The transverse speed of sound, elastic constant C13 and c-axis thermal expansion coefficient at 300 K given below for 9 crystals of two elements were obtained from PET-OMAD-S calculations performed with UPET.

```
crystal  structure  transverse speed of sound (km/s)  C13 (GPa)  c-axis thermal expansion coefficient at 300 K (×10⁻⁶/K)
BeF2        P3_121                               3.1        5.0                                                    28.58
ZnTe      wurtzite                               2.0       25.9                                                    11.29
MgH2        rutile                               4.6       33.3                                                    11.23
CuBr      wurtzite                               1.3       42.9                                                    -1.52
Ag2F     CdI2 type                               1.7       84.8                                                     9.49
RhTe     NiAs type                               1.9      103.0                                                     8.77
V2C      CdI2 type                               3.9      113.7                                                     2.58
PtS       P4_2/mmc                               1.7      129.3                                                     9.24
IrRu2    CdI2 type                               3.8      155.5                                                     6.71
```

In most cases, a crystal whose c-axis thermal expansion coefficient at 300 K is larger has an elastic constant C13 that is lower. PtS and CuBr depart from this trend: PtS has the larger c-axis thermal expansion coefficient at 300 K (9.24 ×10⁻⁶/K against -1.52 ×10⁻⁶/K), yet its elastic constant C13 is higher (129.3 GPa against 42.9 GPa). The c-axis thermal expansion coefficient at 300 K ranges from -1.52 ×10⁻⁶/K for CuBr to 28.58 ×10⁻⁶/K for BeF2.